# Comparing density of states near the Fermi level and work function across single layers

All values in the table are calculated results: the density of states near the Fermi level and work function of 13 single layers, obtained with PBEsol in CP2K 2026.2.

```
crystal   DOS within 0.2 eV of the Fermi level (states/eV per atom)  work function (eV)
Ge                                                            0.151               4.495
Nb2CO2                                                        0.197               5.961
ReSnS4                                                        0.218               5.465
ZrReS4                                                        0.277               5.901
TaMo3S8                                                       0.278               5.822
Nb2PdTe6                                                      0.303               4.520
ReWTe4                                                        0.337               4.329
ReMoTe4                                                       0.360               4.497
W3Se4                                                         0.428               4.464
VSnSe4                                                        0.468               5.496
TaIN                                                          0.493               3.786
NbIN                                                          0.539               3.968
Ru3Se4                                                        0.750               4.191
```

Crystals with a larger work function mostly have a lower density of states near the Fermi level. One case that goes against this is TaMo3S8 compared with Ge. With a work function of 5.822 eV against 4.495 eV, TaMo3S8 has the larger work function, but its density of states near the Fermi level of 0.278 states/eV per atom is higher than the 0.151 states/eV per atom of Ge. VSnSe4 and ReWTe4 also break the pattern: VSnSe4 has the larger work function (5.496 eV against 4.329 eV), yet its density of states near the Fermi level of 0.468 states/eV per atom is higher than the 0.337 states/eV per atom of ReWTe4. On average, the density of states near the Fermi level is 0.549 states/eV per atom for the 3 crystals that contain selenium and 0.315 states/eV per atom for the rest. The highest density of states near the Fermi level we found belongs to Ru3Se4, at 0.750 states/eV per atom. The lowest belongs to Ge, at 0.151 states/eV per atom. Although Ge and W3Se4 are very close in work function, at 4.495 eV and 4.464 eV, their densities of states near the Fermi level of 0.151 states/eV per atom and 0.428 states/eV per atom are far apart.